In a series of VASP calculations with PBE, the density, volume per atom and minimum direct gap were determined for 15 crystals of space group Cc, and the table summarizes the outcome. Unlike the other columns, the mean atomic mass was not calculated but derived from the formula of each crystal.

```
crystal    density (g/cm³)  volume per atom (Å³)  minimum direct gap (eV)  mean atomic mass (u)
TiSi2N4              3.566                10.647                      1.8                 22.87
Mg2TiGeO6            3.524                12.491                      3.6                 26.51
InP3O9               3.228                13.919                      4.4                 27.06
Li2GeS3              2.438                20.738                      2.4                 30.45
NbAsO5               4.684                12.551                      2.0                 35.40
B3SbP2               4.385                13.641                      1.3                 36.02
NbSbO5               5.710                12.242                      2.1                 42.09
YNbCd2O6             5.433                15.363                      2.7                 50.26
NbBiO5               6.778                13.365                      0.7                 54.55
GaIn2P3              4.444                24.428                      0.8                 65.38
In2PbO4              6.085                19.523                      2.5                 71.55
Au2SiS3              5.298                27.072                      1.5                 86.37
BaSbCl               4.264                38.238                      0.4                 98.18
Au2SnS3              5.099                33.042                      1.2                101.47
GaSbTe3              5.295                36.018                      0.6                114.86
```

Of all the crystals listed, InP3O9 shows the largest minimum direct gap (4.4 eV) and BaSbCl the smallest (0.4 eV). As a rule, though not without exceptions, the crystals with a larger minimum direct gap are those with a lower mean atomic mass.

Not all crystals follow the trend, as YNbCd2O6 and TiSi2N4 show. The minimum direct gap is larger for YNbCd2O6 (2.7 eV versus 1.8 eV), but the mean atomic mass of YNbCd2O6, 50.26 u, is higher than that of TiSi2N4, 22.87 u. Along the series NbAsO5 2.0 eV, NbSbO5 2.1 eV, NbBiO5 0.7 eV, in which a single element is replaced by the next heavier member of its group, the minimum direct gap does not change in one direction throughout.